Mean nearest-neighbour distance and density for crystals of space group Pmn2_1

The table holds calculated mean nearest-neighbour distance and density. It covers 17 crystals of space group Pmn2_1. The method is AM05, and the program is SIESTA. Unlike the other columns, the mean atomic mass needs no calculation. It is fixed by the formula.

\begin{tabular}{lrrr}
\hline
crystal & mean nearest-neighbour distance (Å) & mean atomic mass (u) & density (g/cm³) \\
\hline
AgAuPdSn & 2.862 & 132 & 12.6 \\
HfPtSi2 & 2.574 & 107 & 11.7 \\
CuAgPdSn & 2.750 & 99 & 10.3 \\
CoPtSi2 & 2.320 & 78 & 9.8 \\
InNi2Sb & 2.578 & 88 & 9.1 \\
TaNb2SbC2S2 & 2.345 & 72 & 8.3 \\
HfVSi2 & 2.480 & 71 & 8.0 \\
SiPbO4 & 1.907 & 50 & 7.5 \\
NbMoSiC & 2.279 & 57 & 7.4 \\
FeTeS & 2.336 & 72 & 7.1 \\
ZnGeN2 & 1.874 & 42 & 5.9 \\
VMnP2 & 2.301 & 42 & 5.8 \\
CsTlPb2Br6 & 3.098 & 123 & 5.5 \\
ZrVSi2 & 2.491 & 50 & 5.5 \\
Cd2SeS & 2.564 & 84 & 5.2 \\
CdSO4 & 1.630 & 35 & 4.6 \\
MgZnO2 & 1.977 & 30 & 4.2 \\
\hline
\end{tabular}

The mean nearest-neighbour distance ranges from 1.630 Å for CdSO4 to 3.098 Å for CsTlPb2Br6. Crystals with a higher mean atomic mass mostly have a larger mean nearest-neighbour distance as well. Compare CoPtSi2 with ZrVSi2. The mean atomic mass of CoPtSi2, 78 u, is higher than the 50 u of ZrVSi2. The mean nearest-neighbour distance of CoPtSi2, 2.320 Å, is smaller than the 2.491 Å of ZrVSi2. This goes against the tendency.